# Table of volume per atom and net spin moment per atom for crystals of space group C2/m

For 9 crystals of space group C2/m we computed the volume per atom and net spin moment per atom at the rVV10 level in VASP 6.6.1. The results are given in the following table.

| crystal | volume per atom (Å³) | net moment per atom (μB) |
|---|---|---|
| MnPS4 | 20.829 | 0.666 |
| CrPS4 | 20.450 | 0.500 |
| NiPS4 | 19.438 | 0.143 |
| NiPS3 | 18.861 | 0.000 |
| VCl2 | 20.970 | 0.000 |
| MnH2O2 | 8.956 | 0.000 |
| MnI2 | 33.741 | 0.000 |
| CoCl2 | 20.703 | 0.000 |
| CoH2O2 | 8.113 | 0.000 |

We see no clear link between the volume per atom and the net spin moment per atom for these crystals.